**Crystals of two elements: density of states near the Fermi level and c-axis product of resistivity and mean free path**

The table covers 11 crystals of two elements. Their density of states near the Fermi level and c-axis product of resistivity and mean free path were obtained from calculations with PBEsol in VASP.

<table>
<tr><th>crystal</th><th>structure</th><th>DOS within 0.2 eV of the Fermi level (states/eV per atom)</th><th>c-axis product of resistivity and mean free path (×10⁻¹⁶ Ω m²)</th></tr>
<tr><td>NaCu2</td><td>P6/mmm</td><td>0.28</td><td>20.50</td></tr>
<tr><td>Ti3Cu2</td><td>I4/mmm</td><td>1.06</td><td>19.61</td></tr>
<tr><td>V3Cu2</td><td>I4/mmm</td><td>0.74</td><td>16.60</td></tr>
<tr><td>LuAu2</td><td>I4/mmm</td><td>0.32</td><td>14.19</td></tr>
<tr><td>CdAu</td><td>NiAs type</td><td>0.27</td><td>11.72</td></tr>
<tr><td>InAu5</td><td>R32</td><td>0.30</td><td>9.90</td></tr>
<tr><td>BeAu2</td><td>I4/mmm</td><td>0.25</td><td>9.15</td></tr>
<tr><td>Co3Pd</td><td>P4/mmm</td><td>1.15</td><td>8.04</td></tr>
<tr><td>Zn3Ni</td><td>P4/mmm</td><td>0.36</td><td>8.02</td></tr>
<tr><td>Cu2W</td><td>P6/mmm</td><td>0.90</td><td>6.76</td></tr>
<tr><td>CoSn</td><td>P6/mmm</td><td>0.72</td><td>5.63</td></tr>
</table>

Sorting by density of states near the Fermi level leaves the c-axis product of resistivity and mean free path without a recognizable pattern. The 4 crystals that contain copper have a mean c-axis product of resistivity and mean free path of 15.87 ×10⁻¹⁶ Ω m². For the others, the mean is 9.52 ×10⁻¹⁶ Ω m². The largest c-axis product of resistivity and mean free path belongs to NaCu2 and the smallest c-axis product of resistivity and mean free path to CoSn.